## Computed minimum optical phonon frequency and volume per atom of crystals of space group Pm

Using the unnamed code with PBEsol, I obtained minimum optical phonon frequency and volume per atom for 8 crystals of space group Pm. These are listed in the table. The mean atomic mass is not a result of the calculations. It follows directly from the formula.

```
crystal     mean atomic mass (u)  min. optical phonon at Γ (cm⁻¹)  volume per atom (Å³)
Si7GeC8                     22.8                              159                 10.52
Si7SnC8                     25.7                              120                 10.97
SiGe5N8                     35.9                              108                 12.05
Si3C                        24.1                              107                 14.69
Si7PbC8                     31.2                               90                 11.16
Si4GePbN8                   36.0                               53                 11.82
Ga2In2As3N                  76.0                               42                 21.76
PdPt3TeS3                  114.4                               27                 20.13
```

The largest value of minimum optical phonon frequency in this set, 159 cm⁻¹, is that of Si7GeC8. The smallest, 27 cm⁻¹, is that of PdPt3TeS3. Sorting by mean atomic mass shows a tendency: the crystals with a higher mean atomic mass mostly have a lower minimum optical phonon frequency. This does not hold for Si7SnC8 and Si3C. Although Si7SnC8 has the higher mean atomic mass (25.7 u against 24.1 u), its minimum optical phonon frequency of 120 cm⁻¹ is higher than that of Si3C, 107 cm⁻¹. SiGe5N8 and Si4GePbN8 have nearly the same mean atomic mass (35.9 u and 36.0 u), but clearly different minimum optical phonon frequencies: 108 cm⁻¹ and 53 cm⁻¹.